## Calculated bulk moduli of crystals of space group P6_3/mmc that contain nitrogen

Unnamed-code calculations at the LDA level gave the bulk moduli of 6 crystals of space group P6_3/mmc that contain nitrogen shown in the table. Values of the mean atomic mass follow from the composition and were not obtained from the calculations.

| crystal | bulk modulus (GPa) | mean atomic mass (u) |
|---|---|---|
| WN2 | 388 | 70.62 |
| ZrN | 279 | 52.62 |
| AlN | 223 | 20.49 |
| Ti2AlN | 174 | 34.18 |
| Zr2AlN | 158 | 55.86 |
| Ti2InN | 154 | 56.14 |

The values show no clear connection between mean atomic mass and bulk modulus. The mean bulk modulus is 185 GPa for the 3 crystals that contain aluminium and 274 GPa for all other crystals in the table.